**Films with (110) faces and their surface energy, ionisation energy, mean nearest-neighbour distance and electron affinity**

This table holds the surface energy, ionisation energy, mean nearest-neighbour distance and electron affinity of 9 films with (110) faces. The numbers come from PBE calculations run in GPAW.

```
crystal       crystal structure    film  surface energy (J/m²)  ionisation energy (eV)  mean nearest-neighbour distance (Å)  electron affinity (eV)
CdS(110)            zinc blende  16.7 Å                  0.354                     6.0                               2.5264                     4.6
GeSe2(110)                I-42d   8.6 Å                  0.402                     6.1                               2.3181                     4.6
GaAs(110)           zinc blende  14.2 Å                  0.570                     4.9                               2.4847                     4.1
ZnSe(110)           zinc blende   8.0 Å                  0.312                     5.7                               2.4269                     3.9
MgCdO2(110)              P4/mmm   4.6 Å                  0.535                     4.3                               2.1620                     3.8
YPtBi(110)         half-Heusler   4.8 Å                  0.931                     3.5                               2.7296                     3.4
LiI(110)              rock salt   8.5 Å                  0.133                     6.0                               2.7538                     2.2
SrS(110)              rock salt   4.2 Å                  0.668                     4.6                               2.8130                     2.0
RbNaICl(110)               P4mm  12.9 Å                  0.093                     5.7                               2.9444                     1.9
```

Crystals with a higher ionisation energy tend to have a lower surface energy. The trend is not strict. For GeSe2(110) the ionisation energy is 6.1 eV, for RbNaICl(110) it is 5.7 eV. So GeSe2(110) has the higher ionisation energy. But the surface energy of GeSe2(110) (0.402 J/m²) is higher than that of RbNaICl(110) (0.093 J/m²). The surface energy spans from 0.093 J/m² for RbNaICl(110) to 0.931 J/m² for YPtBi(110).